**Calculated band gap and volume per atom of crystals that contain sulfur**

Here we collect the band gap and volume per atom of 12 crystals that contain sulfur. The values come from calculations with r2SCAN, run in VASP 6.6.1.

\begin{tabular}{lrrr}
\hline
crystal & structure & band gap (eV) & volume per atom (Å³) \\
\hline
BaSnSO2 & P4/mmm & 0.0 & 18.00 \\
Pb4Se3S & R-3m & 0.7 & 28.75 \\
CsGaS2 & C2/c & 3.8 & 31.50 \\
Mg2Ge2Te3S3 & Cm & 0.0 & 25.96 \\
Mg6ZnCdS8 & P-1 & 2.2 & 17.76 \\
Sn3Te2S & I4/mmm & 0.0 & 29.85 \\
Pb6Te2Se3S & Cm & 0.7 & 32.20 \\
Mg3ZnSeS3 & Pmm2 & 3.3 & 22.60 \\
HfTi7S8 & P-6m2 & 0.0 & 15.18 \\
AlGaS3 & C2/m & 2.1 & 18.91 \\
MgS2 & R-3m & 1.4 & 20.39 \\
Pb4SeS3 & Pm-3m & 0.6 & 27.45 \\
\hline
\end{tabular}

Knowing the band gap of a crystal here says little about its volume per atom. The 3 crystals that contain lead have a mean volume per atom of 29.47 Å³. The others have a mean of 22.24 Å³.